This table holds 12 films that contain chlorine. For each one it gives the minimum direct gap and electron affinity, as calculated with LDA in GPAW 26.7.0. The crystal structures were relaxed beforehand with PBEsol.

| crystal | crystal structure | film | minimum direct gap (eV) | electron affinity (eV) |
|---|---|---|---|---|
| CaCl2(001) | – | 10 Å, Ca at the surface | 4.914 | 2.1 |
| RbCl(001) | rock salt | 6.5 Å | 4.661 | 1.6 |
| Li4BrCl3(010) | C2/m | 9.1 Å | 4.582 | 2.0 |
| K3S2Cl3O7(010) | – | 8 Å, S at the surface | 3.314 | 3.0 |
| Na2HCl(11-20) | – | 7 Å, Cl at the surface | 3.243 | 1.8 |
| Na4H2BrCl(11-20) | – | 7 Å, Br at the surface | 3.239 | 2.0 |
| ZnCl2(100) | Pna2_1 | 12.8 Å | 3.035 | 4.3 |
| PbCl2(010) | Pnma | 4.5 Å | 3.002 | 4.1 |
| CsTlICl(110) | P4mm | 10.2 Å | 2.624 | 2.5 |
| Mg2BrCl3(11-20) | P-6m2 | 10.8 Å | 2.556 | 4.2 |
| K3Se2Cl3O7(010) | – | 8 Å, Se at the surface | 2.333 | 3.6 |
| AgCl(001) | rock salt | 21.8 Å | 2.095 | 4.9 |

AgCl(001) has the largest electron affinity in the table, 4.9 eV. RbCl(001) has the smallest, 1.6 eV. The table shows a trend. When the electron affinity is larger, the minimum direct gap is mostly smaller. Among the departures from this tendency is CaCl2(001). Its electron affinity of 2.1 eV exceeds the 1.8 eV of Na2HCl(11-20), whereas its minimum direct gap (4.914 eV) is larger than the 3.243 eV found for Na2HCl(11-20).